## Computed values for crystals with the hcp structure: minimum optical phonon frequency, density, volume per atom and lattice parameter c

This table gives 16 crystals with the hcp structure and their minimum optical phonon frequency, density, volume per atom and lattice parameter c. All values come from PBE calculations run in VASP.

| crystal | min. optical phonon at Γ (cm⁻¹) | density (g/cm³) | volume per atom (Å³) | c (Å) |
|---|---|---|---|---|
| Os | 161.6 | 22.13 | 14.3 | 4.347 |
| Ir | 118.8 | 21.89 | 14.6 | 4.462 |
| Re | 69.4 | 20.71 | 14.9 | 4.481 |
| Ru | 188.2 | 12.20 | 13.8 | 4.295 |
| Pd | 66.2 | 11.49 | 15.4 | 4.630 |
| Ni | 131.1 | 8.93 | 10.9 | 4.088 |
| Zr | 76.2 | 6.48 | 23.4 | 5.185 |
| Sm | 48.3 | 6.47 | 38.6 | 6.120 |
| Ti | 132.2 | 4.60 | 17.3 | 4.641 |
| Y | 87.5 | 4.50 | 32.8 | 5.674 |
| Sr | 41.2 | 2.63 | 55.3 | 7.068 |
| Be | 470.6 | 1.89 | 7.9 | 3.558 |
| Cs | 11.3 | 1.88 | 117.4 | 8.856 |
| Rb | 18.3 | 1.56 | 91.0 | 8.369 |
| K | 29.8 | 0.88 | 73.8 | 7.816 |
| Li | 108.4 | 0.57 | 20.2 | 4.979 |

- The minimum optical phonon frequency and the lattice parameter c tend to move in opposite directions. A higher minimum optical phonon frequency usually goes with a smaller lattice parameter c.
- Compare Y and Pd. The minimum optical phonon frequency is 87.5 cm⁻¹ for Y and 66.2 cm⁻¹ for Pd. The lattice parameter c is 5.674 Å for Y and 4.630 Å for Pd. So Y has the higher minimum optical phonon frequency but the larger lattice parameter c.
- The lowest minimum optical phonon frequency is found for Cs, with 11.3 cm⁻¹. The highest is found for Be, with 470.6 cm⁻¹.